The table lists density of states near the Fermi level and volume per atom for 9 crystals that contain arsenic. All values were calculated with r2SCAN+rVV10 in VASP 6.6.1.

```
crystal             DOS within 0.2 eV of the Fermi level (states/eV per atom)  volume per atom (Å³)
MoAs (I4_1md)                                                             0.7                16.118
WAs (I4_1md)                                                              0.6                16.077
LuIn2Bi2As (P-6m2)                                                        0.0                36.382
BSbAs2 (P-3m1)                                                            0.3                19.719
PtAs2 (P-3m1)                                                             0.4                18.310
NaAl2As2 (R-3m)                                                           0.2                22.024
Ti3AsO2 (P-3m1)                                                           0.8                11.912
Ga3In2As4N (R3m)                                                          0.1                22.429
NbAlAs2Cl2 (P2/m)                                                         0.4                20.938
```

Where the volume per atom is larger, the density of states near the Fermi level is mostly lower. The tendency does not hold for MoAs and WAs. Here MoAs has the larger volume per atom, 16.118 Å³ against 16.077 Å³, but a higher density of states near the Fermi level, 0.7 states/eV per atom against 0.6 states/eV per atom.